Gap between filled and empty levels and maximum atomic spin moment for a set of arsenic-doped crystals that contain sulfur

This table covers 13 arsenic-doped crystals that contain sulfur. Its columns show the gap between filled and empty levels and maximum atomic spin moment. Each value is the result of a calculation with PBE, done in GPAW 26.7.0.

```
crystal	crystal structure	defect	gap between filled and empty levels (eV)	max. spin moment of an atom (μB)
Ga2SeS	–	As-doped, sheet, cell of 32 atoms	0.177	0.160
SnS2	–	As-doped, sheet, cell of 36 atoms	0.000	0.170
Cd4SeS3	Amm2	As-doped, cell of 32 atoms	0.000	0.175
CdS	wurtzite	As-doped, cell of 36 atoms	0.000	0.183
MgCd2S3	I-4m2	As-doped, cell of 30 atoms	0.000	0.190
Zr2Sn2SeS7	Cm	As-doped, cell of 24 atoms	0.000	0.232
Mg2Zn4SeS5	P3m1	As-doped, cell of 36 atoms	0.000	0.244
MgZnSeS	Pmm2	As-doped, cell of 32 atoms	0.412	0.244
CaS	R-3m	As-doped, +1.2% biaxial strain in the (111) plane, cell of 32 atoms	0.111	0.247
NaS2	I-42d	As-doped, cell of 24 atoms	0.558	0.251
NaLi2PS4	I-4	As-doped, cell of 32 atoms	0.456	0.278
LiGaS2	I-42d	As-doped, cell of 32 atoms	0.641	0.290
MnS	Cmc2_1	As-doped, cell of 32 atoms	0.202	3.952
```

Crystals with a larger maximum atomic spin moment mostly have a larger gap between filled and empty levels as well. The rule is not strict, though. As-doped Zr2Sn2SeS7 and As-doped Ga2SeS go against the trend. The maximum atomic spin moment is 0.232 μB for As-doped Zr2Sn2SeS7 and 0.160 μB for As-doped Ga2SeS. But the gap between filled and empty levels is 0.000 eV for As-doped Zr2Sn2SeS7 and 0.177 eV for As-doped Ga2SeS, so it is smaller for As-doped Zr2Sn2SeS7.

Group the crystals by whether they contain cadmium. The 3 that do have a mean gap between filled and empty levels of 0.000 eV. The others have 0.256 eV. Compare As-doped MgZnSeS and As-doped CaS. Their maximum atomic spin moment barely differs: 0.244 μB against 0.247 μB. Their gap between filled and empty levels does: 0.412 eV against 0.111 eV.